### Crystals that contain tungsten, calculated minimum optical phonon frequency, mean nearest-neighbour distance, maximum zone-centre phonon frequency without LO shift and density

Listed below are 10 crystals that contain tungsten with their minimum optical phonon frequency, mean nearest-neighbour distance, maximum zone-centre phonon frequency without LO shift and density, as computed with PET-MAD-S 1.6 in UPET.

```
crystal   structure  min. optical phonon at Γ (cm⁻¹)  mean nearest-neighbour distance (Å)  max. phonon at Γ, no LO shift (cm⁻¹)  density (g/cm³)
IrW          P4/mmm                              124                               2.7552                                152.35            20.88
Ta2W2Mo        Fmm2                               61                               2.7444                                197.02            16.44
TaW2Mo3          Pm                              104                               2.7319                                214.76            14.33
WMo2         I4/mmm                              138                               2.7397                                239.59            13.10
W4Si5Ge3         Cm                              110                               2.6065                                412.27            10.82
V3WC4         P-3m1                              118                               2.1178                                710.47             8.38
W2Ge3C5       I-4m2                               60                               1.9861                                761.48             8.69
WPbO5            Pc                               43                               1.8931                                838.47             8.13
ZrWO5          I4mm                             -172                               1.8643                               1031.03             4.35
CrWO6        P42_12                             -421                               1.7381                               1077.93             5.13
```

Of the crystals listed, IrW has the highest density (20.88 g/cm³) and ZrWO5 the lowest (4.35 g/cm³). Where the maximum zone-centre phonon frequency without LO shift is higher, the density is mostly lower. W2Ge3C5 departs from this tendency: its maximum zone-centre phonon frequency without LO shift is higher than that of V3WC4 (761.48 cm⁻¹ against 710.47 cm⁻¹), yet its density is higher (8.69 g/cm³ against 8.38 g/cm³). For the 3 crystals that contain oxygen, the density averages 5.87 g/cm³. The remaining crystals average 13.23 g/cm³.

Where a phonon frequency in the table is negative, the frequency is imaginary. This signifies that the structure is not stable in the form shown.